The maximum zone-centre phonon frequency without LO shift and bulk modulus of 20 crystals that contain mercury were calculated with PET-MAD-S 1.6. The program was UPET 0.3.1. The results are in the table. The mean atomic mass is not a calculated result. It follows from the formula.

| crystal | max. phonon at Γ, no LO shift (cm⁻¹) | bulk modulus (GPa) | mean atomic mass (u) |
|---|---|---|---|
| Zn2Cd3HgTe6 (P3m1) | 190.71 | 40.4 | 120 |
| MgHgTeSe (R3m) | 249.34 | 41.7 | 108 |
| Zn6BeHgS8 (P3m1) | 611.67 | 73.6 | 54 |
| CuHg (CsCl type) | 136.29 | 101.1 | 132 |
| CdHg2SnTe4 (Pmmm) | 115.79 | 47.8 | 143 |
| MgHg4S5 (I-4) | 335.10 | 54.6 | 99 |
| MgCdHg2Te4 (Pmm2) | 249.47 | 38.5 | 131 |
| NaHgP (P6_3mc) | 222.74 | 29.5 | 85 |
| Li4MgHg2Ge (R3m) | 354.57 | 40.2 | 66 |
| Cd5Hg5Se8S2 (Cm) | 259.80 | 48.6 | 113 |
| LaAlHg2 (Heusler) | 147.66 | 70.5 | 142 |
| ZnHgS2 (P4/mmm) | 301.95 | 83.3 | 83 |
| CdHg3SeS3 (Amm2) | 274.37 | 52.4 | 111 |
| Ag2HgGeS4 (I-4) | 348.79 | 54.5 | 77 |
| Hg4Se3S (Cm) | 233.69 | 47.9 | 134 |
| Hg2SeS (P-4m2) | 217.42 | 50.0 | 128 |
| Cd4Hg3Te6Se (R3m) | 175.17 | 39.3 | 135 |
| La4ZnHgSe8 (I-4) | 202.27 | 44.5 | 104 |
| Cd3Hg2SeS4 (R3m) | 291.04 | 56.2 | 95 |
| MgHgS2 (P4/mmm) | 269.32 | 74.8 | 72 |

Zn6BeHgS8 has the highest maximum zone-centre phonon frequency without LO shift in the table, 611.67 cm⁻¹. The lowest maximum zone-centre phonon frequency without LO shift belongs to CdHg2SnTe4, with 115.79 cm⁻¹. As a rule, the mean atomic mass is lower in the crystals whose maximum zone-centre phonon frequency without LO shift is higher. The rule is not strict. Not every pair follows the trend. Take MgCdHg2Te4 and La4ZnHgSe8, with a maximum zone-centre phonon frequency without LO shift of 249.47 cm⁻¹ and 202.27 cm⁻¹. The mean atomic mass values are 131 u and 104 u. So the mean atomic mass of MgCdHg2Te4 is higher, against the trend. Compare CdHg3SeS3 with MgHgS2. The maximum zone-centre phonon frequency without LO shift is almost equal, 274.37 cm⁻¹ and 269.32 cm⁻¹. But the mean atomic mass is 111 u for CdHg3SeS3 and 72 u for MgHgS2. Take the 10 crystals that contain sulfur. Their maximum zone-centre phonon frequency without LO shift is 314.31 cm⁻¹ on average. The remaining crystals average 204.40 cm⁻¹.